### Calculated mean nearest-neighbour distance, band gap and formation energy of crystals that contain hafnium

I have now computed mean nearest-neighbour distance, band gap and formation energy for 8 crystals that contain hafnium with PBEsol, running ABINIT 10.8.3, and the results are collected in the following table.

| crystal | mean nearest-neighbour distance (Å) | band gap (eV) | formation energy (eV/atom) |
|---|---|---|---|
| HfGe2SnO8 (I-4) | 1.8367 | 2.4 | -2.1571 |
| HfGeO4 (R-3m) | 2.1019 | 1.6 | -2.2874 |
| HfO2 (P2_1/c) | 2.0622 | 4.0 | -3.6305 |
| BaCaHf2O6 (P4/mmm) | 2.2234 | 3.6 | -3.3787 |
| Y2HfTiO7 (Imma) | 2.0403 | 3.0 | -3.5379 |
| Hf3TiO8 (Immm) | 2.0056 | 2.7 | -3.4475 |
| HfTa2C3 (I4/mmm) | 2.2254 | 0.0 | -0.8142 |
| HfTiGe2O8 (I-4) | 1.8256 | 2.7 | -2.5076 |

The mean nearest-neighbour distance ranges from 1.8256 Å for HfTiGe2O8 to 2.2254 Å for HfTa2C3. I looked for a trend between formation energy and mean nearest-neighbour distance but found none that is clear in these data.